For 15 crystals of three elements, the table gives the maximum atomic spin moments as we calculate them with PBE, using FLEUR MaX-R8.1. The crystal structures come from an earlier relaxation with PBEsol. We add the mean atomic mass from the formula. It is not a result of the calculations.

| crystal | structure | mean atomic mass (u) | max. spin moment of an atom (μB) |
|---|---|---|---|
| FeNi6Pt | Cmmm | 75 | 2.86 |
| Mn3NiO | P4/mmm | 48 | 3.02 |
| Ni2Rh3Ru | C2/m | 88 | 0.00 |
| Mn2FeCo5 | C2/m | 58 | 2.59 |
| ZrCoN2 | R-3m | 45 | 0.86 |
| Al4CoNi3 | Im-3m | 43 | 0.65 |
| ZrHfMn4 | P6_3mc | 82 | 0.76 |
| CsMnCl3 | R-3m | 59 | 4.45 |
| GaCuO2 | P3m1 | 41 | 0.00 |
| TiCo2O4 | spinel | 33 | 2.57 |
| CoIr2Ru3 | P-3m1 | 124 | 1.32 |
| Fe4Si3Sn | R3 | 53 | 1.40 |
| NdGaO3 | R-3c | 52 | 3.00 |
| Fe2Ni3Pt3 | Pmmm | 109 | 3.08 |
| AlCo2Pt | Pmmm | 85 | 1.18 |

A close match in mean atomic mass (58 u for Mn2FeCo5, 59 u for CsMnCl3) does not carry over to the maximum atomic spin moment, which is 2.59 μB for Mn2FeCo5 and 4.45 μB for CsMnCl3. We find no clear link between mean atomic mass and maximum atomic spin moment here. For the remaining crystals the mean maximum atomic spin moment is 1.54 μB, while for the 4 that contain manganese it is 2.71 μB.